Formation energy, mean nearest-neighbour distance and density for crystals of space group Amm2 that contain antimony

This page collects calculated formation energy, mean nearest-neighbour distance and density for 12 crystals of space group Amm2 that contain antimony. The calculations used PBE as implemented in VASP.

\begin{tabular}{lrrr}
\hline
crystal & formation energy (eV/atom) & mean nearest-neighbour distance (Å) & density (g/cm³) \\
\hline
Ta3SbO10 & -2.394 & 1.89 & 5.57 \\
NbPb2SbO6 & -1.687 & 2.01 & 6.35 \\
K4BiSbO5 & -1.347 & 2.29 & 3.73 \\
Ba8Sb2AsP & -0.796 & 3.43 & 4.84 \\
LaScSb4 & -0.664 & 3.15 & 6.77 \\
YScSb4 & -0.588 & 3.13 & 6.59 \\
Na6SbPTe8 & -0.503 & 2.86 & 4.25 \\
Al2In6SbAs7 & -0.263 & 2.59 & 5.00 \\
Al3GaSb3P & -0.221 & 2.54 & 4.12 \\
Ga2In2SbAs3 & -0.215 & 2.58 & 5.26 \\
Al2Ga2Sb3As & -0.210 & 2.58 & 4.63 \\
GaInB6Sb8 & 0.396 & 2.36 & 5.91 \\
\hline
\end{tabular}

Of all entries, GaInB6Sb8 reaches the highest formation energy with 0.396 eV/atom, while Ta3SbO10 stays at -2.394 eV/atom, the lowest value listed. The mean nearest-neighbour distance and the formation energy show no clear relation in this table. The mean formation energy is -1.809 eV/atom for the 3 crystals that contain oxygen and -0.340 eV/atom for all others.